### Record of Fermi velocities for crystals of the NiAs type

Runs in FLEUR with WC gave the Fermi velocities of the 12 crystals of the NiAs type listed in the table. The calculations started from structures already relaxed with PBEsol. Mean atomic masses were taken from the formulas, not from the calculations.

```
crystal  mean atomic mass (u)  mean Fermi velocity (×10⁵ m/s)
FeP                        43                             3.2
TiGe                       60                             3.1
FeAs                       65                             3.4
MnSe                       67                             3.9
BeTe                       68                             5.8
CoSe                       69                             3.2
TaN                        97                             4.9
PdSb                      114                             7.6
MnBi                      132                             5.3
BiAs                      142                             7.3
AuSn                      158                            11.4
PtSb                      158                             7.6
```

The highest Fermi velocity in the table was found for AuSn, at 11.4 ×10⁵ m/s. The lowest Fermi velocity was that of TiGe, at 3.1 ×10⁵ m/s. In most cases, a crystal with a higher mean atomic mass also showed a higher Fermi velocity. CoSe and MnSe were one exception. Although CoSe had the higher mean atomic mass (69 u, against 67 u for MnSe), its Fermi velocity of 3.2 ×10⁵ m/s was lower than the 3.9 ×10⁵ m/s of MnSe. TaN and BeTe also went against the trend. TaN had the higher mean atomic mass of the two (97 u against 68 u), but its Fermi velocity was lower, at 4.9 ×10⁵ m/s against 5.8 ×10⁵ m/s for BeTe.